## Calculated energy above the bulk, density of states near the Fermi level and layer spacing of sheets that contain tellurium

Calculated values of energy above the bulk, density of states near the Fermi level and layer spacing are reported here for 8 sheets that contain tellurium. All calculations used PBE+D3(BJ) as implemented in GPAW 26.7.0.

| crystal | form | energy above the bulk (J/m²) | DOS within 0.2 eV of the Fermi level (states/eV per atom) | layer spacing (Å) |
|---|---|---|---|---|
| ReTeS | 2 layers | 0.71 | 0.81 | 6.634 |
| VTe2 | 3 layers | 0.66 | 0.66 | 6.442 |
| Fe2TeSe | 3 layers | 0.59 | 0.63 | 6.007 |
| HfTaTe2Se2 | 2 layers | 0.58 | 0.49 | 6.391 |
| TiTeS | 3 layers | 0.58 | 0.44 | 6.124 |
| ZrTe2 | 5 layers | 0.62 | 0.33 | 6.545 |
| LaLuTe6 | 2 layers | 0.41 | 0.24 | 12.768 |
| BeSiTeC | 2 layers | 0.64 | 0.19 | 6.265 |

The largest layer spacing in the table belongs to LaLuTe6 (12.768 Å), the smallest to Fe2TeSe (6.007 Å). No clear relation between energy above the bulk and layer spacing is seen in this table.